# Calculated Fermi velocity and volume per atom of crystals that contain copper

I calculated the Fermi velocity and volume per atom of 10 crystals that contain copper with optB88-vdW, running CP2K, and set out the values in the table below. I have included the mean atomic mass for reference. It is taken from the formula, not computed.

\begin{tabular}{lrrrr}
\hline
crystal & structure & mean Fermi velocity (×10⁵ m/s) & volume per atom (Å³) & mean atomic mass (u) \\
\hline
TiAlCuW & F-43m & 2.0 & 15.0 & 80.56 \\
ScCuAsCl & R3m & 2.3 & 23.1 & 54.72 \\
InCuBrCl & Amm2 & 2.5 & 23.5 & 73.43 \\
AlCu & R-3m & 9.7 & 14.0 & 45.26 \\
CuAgF2 & P4/mmm & 1.7 & 14.0 & 52.35 \\
CuSbS2 & R3m & 4.3 & 23.0 & 62.36 \\
NaCuF2 & P4/mmm & 1.8 & 12.3 & 31.13 \\
ScCu & CsCl type & 4.9 & 17.1 & 54.25 \\
Ti2AlCu & Cmmm & 3.0 & 15.3 & 46.57 \\
AlCu & WC type & 8.8 & 14.0 & 45.26 \\
\hline
\end{tabular}

- By and large, volume per atom and mean atomic mass move in the same direction in this table.
- Consider ScCuAsCl and TiAlCuW. The volume per atom is 23.1 Å³ for ScCuAsCl and 15.0 Å³ for TiAlCuW, so ScCuAsCl has the larger volume per atom. Its mean atomic mass, however, is lower: 54.72 u, as against 80.56 u.
- I have separated the 4 crystals that contain aluminium from the rest. Their mean volume per atom is 14.6 Å³, against 18.8 Å³ for the others.
- Of the crystals in the table, InCuBrCl has the largest volume per atom, 23.5 Å³, and NaCuF2 the smallest, 12.3 Å³.